**Point defects in crystals that contain oxygen: maximum atomic spin moment and maximum gap near the Fermi level**

The calculations cover 7 point defects in crystals that contain oxygen. They were run with vdW-DF-C09 in SIESTA. The table collects the resulting maximum atomic spin moment and maximum gap near the Fermi level. Structure relaxation was done separately, with PBE.

\begin{tabular}{lrrrr}
\hline
crystal & crystal structure & defect & max. spin moment of an atom (μB) & max. gap near the Fermi level (eV) \\
\hline
MgSiO3 & C2/m & Li-doped, cell of 30 atoms & 0.2 & 4.43 \\
La2AlGaO6 & R-3 & Hg-doped, cell of 40 atoms & 0.2 & 3.49 \\
YTaO4 & P2/c & Ta vacancy, cell of 23 atoms & 1.0 & 2.98 \\
MgZnO2 & Cm & Zn vacancy (site 2 of 3), cell of 35 atoms & 0.3 & 2.08 \\
Li2ZrWO6 & R3 & 8.33\% N & 0.7 & 1.91 \\
Zr2HfSiO8 & Cmmm & Nb-doped, cell of 48 atoms & 0.7 & 1.51 \\
LiVNiO4 & Cmcm & Pb-doped, cell of 28 atoms & 1.4 & 0.71 \\
\hline
\end{tabular}

Crystals with a larger maximum gap near the Fermi level mostly have a smaller maximum atomic spin moment. This is a tendency, not a strict rule. One exception is the Ta vacancy in YTaO4 against Li2ZrWO6 with 8.33% N. The Ta vacancy in YTaO4 has the larger maximum gap near the Fermi level (2.98 eV against 1.91 eV). Yet its maximum atomic spin moment is larger: 1.0 μB against 0.7 μB.